15 crystals of two elements listed. Their cohesive energies were calculated with Hartree-Fock, run in VASP 6.6.1. Geometry came from an earlier relaxation with r2SCAN, not with the method used here. Mean atomic mass here is a formula value, not an output of the runs.

| crystal | structure | cohesive energy (eV/atom) | mean atomic mass (u) |
|---|---|---|---|
| Ga2Te3 | Imm2 | 1.49 | 104 |
| Ga2Se3 | Imm2 | 1.95 | 75 |
| BaAs | P-6m2 | 2.00 | 106 |
| AlP | P4_2/mnm | 2.60 | 29 |
| CaTe | NiAs type | 2.81 | 84 |
| BaO | NiAs type | 3.00 | 77 |
| BaO | P6_3/mmc | 3.04 | 77 |
| CaSe | zinc blende | 3.14 | 60 |
| CaSe | P6_3/mmc | 3.23 | 60 |
| SrO | rock salt | 3.33 | 52 |
| SiN | Pnnm | 3.63 | 21 |
| MgC2 | P4_2/mnm | 3.71 | 16 |
| AlN | zinc blende | 3.83 | 20 |
| BaC2 | C2/m | 4.11 | 54 |
| Al2O3 | R-3c | 4.55 | 20 |

Cohesive energy runs from 1.49 eV/atom for Ga2Te3 up to 4.55 eV/atom for Al2O3. Most crystals here follow one pattern. The higher the mean atomic mass, the lower the cohesive energy. A few break it. CaSe (zinc blende) and AlP go against this. Mean atomic mass: 60 u for CaSe (zinc blende), 29 u for AlP. Cohesive energy: 3.14 eV/atom for CaSe (zinc blende), 2.60 eV/atom for AlP. So CaSe (zinc blende) has the higher mean atomic mass but the higher cohesive energy.